**Data for crystals of three elements: Young's modulus and volume per atom**

For 14 crystals of three elements, the Young's modulus and volume per atom were calculated with PBE, using the unnamed code. The values are given in the table below.

| crystal | Young's modulus (GPa) | volume per atom (Å³) |
|---|---|---|
| Si3SnO8 (P2/m) | 377.6 | 9.088 |
| HfW3O8 (C2/m) | 308.8 | 11.702 |
| Al2GaN3 (P3m1) | 284.5 | 11.028 |
| SiSn3C4 (Amm2) | 236.6 | 14.828 |
| Sc3InO6 (R3) | 193.2 | 12.229 |
| Be3PbO4 (P-62c) | 170.9 | 10.613 |
| CoCO3 (R-3c) | 132.0 | 9.545 |
| TiSnO4 (I-4m2) | 125.2 | 13.033 |
| CaZnO2 (P-6m2) | 92.3 | 14.309 |
| Li2TiF6 (P4_2/mnm) | 68.6 | 11.205 |
| Li4MgHg3 (Im-3m) | 41.7 | 18.473 |
| ZnHg2Te3 (Imm2) | 40.4 | 34.178 |
| K2NiO2 (I4/mmm) | 37.2 | 20.666 |
| CsRbBr2 (P4/mmm) | 16.6 | 39.609 |

The largest volume per atom in the table is found for CsRbBr2 (39.609 Å³), the smallest for Si3SnO8 (9.088 Å³). Crystals with a larger volume per atom mostly have a lower Young's modulus.

SiSn3C4 and Li2TiF6 run against this tendency. Although SiSn3C4 has the larger volume per atom (14.828 Å³, compared with 11.205 Å³ for Li2TiF6), its Young's modulus of 236.6 GPa is higher than the 68.6 GPa of Li2TiF6. Taken together, the 8 crystals that contain oxygen give a mean volume per atom of 12.648 Å³, the remaining ones a mean of 21.553 Å³. Al2GaN3 (volume per atom 11.028 Å³, Young's modulus 284.5 GPa) and Li2TiF6 (volume per atom 11.205 Å³, Young's modulus 68.6 GPa) agree closely in the first property but not in the second.